Listed here are 7 point defects in crystals that contain tellurium with their substitution energy and density of states near the Fermi level, each obtained from an HSE06 calculation in the unnamed plane-wave code.

| crystal | crystal structure | defect | substitution energy (eV) | DOS within 0.4 eV of the Fermi level (states/eV per atom) |
|---|---|---|---|---|
| Ta5Te2 | – | Nb-doped, sheet, cell of 28 atoms | -0.03 | 0.478 |
| InTe | rock salt | Sn-doped, cell of 32 atoms | 0.29 | 0.398 |
| GeSn2Te4 | P-1 | Sb-doped, cell of 35 atoms | 0.29 | 0.311 |
| GaTe | rock salt | P-doped, cell of 32 atoms | 0.66 | 0.335 |
| Hf5Te4 | I4/m | I-doped, cell of 27 atoms | 1.22 | 0.431 |
| ScInTe2 | R3m | Sb-doped, cell of 28 atoms | 1.37 | 0.100 |
| PtTe2 | CdI2 type | Fe-doped, cell of 27 atoms | 1.64 | 0.202 |

The highest density of states near the Fermi level in the table belongs to Nb-doped Ta5Te2, at 0.478 states/eV per atom, and the lowest to Sb-doped ScInTe2, at 0.100 states/eV per atom. Crystals with a higher density of states near the Fermi level mostly have a lower substitution energy, though not in every case. Against this trend, I-doped Hf5Te4 has a higher density of states near the Fermi level than Sb-doped GeSn2Te4 (0.431 states/eV per atom and 0.311 states/eV per atom), but its substitution energy of 1.22 eV is higher than the 0.29 eV of Sb-doped GeSn2Te4. In these results, defects are neutral and energies refer to atoms exchanged with the pure elements.